# Crystals of space group P31m: static permittivity and mean nearest-neighbour distance

VASP 6.6.1 calculations with PBE supplied the static permittivity and mean nearest-neighbour distance of the 10 crystals of space group P31m tabulated below.

```
crystal     static relative permittivity  mean nearest-neighbour distance (Å)
Al3Ga2InN6                            10                               1.9375
AlB5N6                                 8                               1.5962
Al5InAs6                              12                               2.4930
AlGa5N6                               10                               1.9399
Zn5CdS6                                9                               2.3710
ScAl5N6                               10                               1.9135
Li3Al2GaO6                             9                               1.7960
Al6AsP5                               11                               2.3903
Si5PbC6                               13                               1.9222
ZnBe5O6                                8                               1.6802
```

The mean nearest-neighbour distance ranges from 1.5962 Å for AlB5N6 to 2.4930 Å for Al5InAs6. The static permittivity and the mean nearest-neighbour distance mostly rise together in this table. Si5PbC6 runs against this tendency: its static permittivity of 13 is higher than that of Zn5CdS6 (9), yet its mean nearest-neighbour distance, 1.9222 Å, is smaller than the 2.3710 Å of Zn5CdS6.